The table lists the lattice parameter c, density and band gap of 6 crystals of space group P-3m1 that contain silver, calculated with vdW-DF-cx in SIESTA.

```
crystal      c (Å)  density (g/cm³)  band gap (eV)
AgAuSn2      5.590              9.7          0.000
Cu2Ag        6.426              9.7          0.000
K3Cr2AgO8    7.567              3.4          2.322
RbK2Cr2AgO8  7.643              3.7          2.344
Rb2KCr2AgO8  7.740              3.9          2.451
Rb3Cr2AgO8   7.806              4.1          2.465
```

There is a general tendency for the band gap to be larger where the lattice parameter c is larger.